## Crystals that contain vanadium: density and volume per atom

The values of density and volume per atom shown here for 15 crystals that contain vanadium were obtained from calculations with PET-OMat-S+D3(BJ), run in UPET. The mean atomic mass is not a result of the calculations, but follows directly from the chemical formula.

| crystal | structure | density (g/cm³) | volume per atom (Å³) | mean atomic mass (u) |
|---|---|---|---|---|
| VPO5 | P4/n | 3.4 | 11.421 | 23.1 |
| VPO5 | Cc | 3.2 | 11.852 | 23.1 |
| Ta2NbVO10 | Pmm2 | 6.4 | 12.314 | 47.6 |
| TaNbV2O10 | Pm | 5.0 | 12.626 | 38.3 |
| VTeO4 | P2_1/c | 5.3 | 12.725 | 40.4 |
| TbVO4 | I4_1/amd | 5.5 | 13.659 | 45.6 |
| TaNb2VO10 | Pm | 5.0 | 13.840 | 41.3 |
| TaNb2VO10 | P-4 | 4.8 | 14.165 | 41.3 |
| MgVO3 | Cmcm | 2.9 | 14.248 | 24.6 |
| Y2VGaO7 | Cm | 4.3 | 14.563 | 37.3 |
| LaVO4 | I4_1/amd | 4.6 | 15.302 | 42.3 |
| VBr2 | CdI2 type | 4.7 | 24.741 | 70.2 |
| K2VAgS4 | Fddd | 3.0 | 24.923 | 45.7 |
| VI2Cl2 | Cmmm | 4.5 | 27.871 | 75.1 |
| VI2 | CdI2 type | 5.5 | 30.594 | 101.6 |

The volume per atom ranges from 11.421 Å³ for VPO5 (P4/n) to 30.594 Å³ for VI2. As a rule, though not without exceptions, the volume per atom is larger for crystals whose mean atomic mass is higher.

A departure from this pattern is seen for Ta2NbVO10 and Y2VGaO7. Their mean atomic masses are 47.6 u and 37.3 u, so Ta2NbVO10 has the higher mean atomic mass, but the volumes per atom are 12.314 Å³ and 14.563 Å³, so the volume per atom of Ta2NbVO10 is smaller. For TbVO4 and K2VAgS4, the mean atomic mass is nearly equal (45.6 u against 45.7 u), whereas the volume per atom differs markedly (13.659 Å³ against 24.923 Å³). The mean volume per atom is 13.338 Å³ for the 11 crystals that contain oxygen and 27.032 Å³ for all other entries.